The table lists density of states near the Fermi level and density for 7 crystals of space group Pm. We compute all values with PBEsol in VASP.

```
crystal      DOS within 0.2 eV of the Fermi level (states/eV per atom)  density (g/cm³)
PdPtIr2Si4                                                        0.15           11.458
NiPd4PtSi3                                                        0.24           10.382
Ni2CuAg3Sn2                                                       0.44            9.995
Cr3GaFe3Bi                                                        0.89            9.614
Fe4CoNi                                                           0.92            8.625
VMnBi2Br2                                                         0.67            7.523
TaNbSe5                                                           0.59            5.752
```

We see a general tendency for a higher density to go with a lower density of states near the Fermi level. Cr3GaFe3Bi and TaNbSe5 do not fit the tendency. With the higher density (9.614 g/cm³ against 5.752 g/cm³), Cr3GaFe3Bi still has the higher density of states near the Fermi level (0.89 states/eV per atom against 0.59 states/eV per atom).

These calculations do not show whether all of these crystals can be made, and some exist only on paper.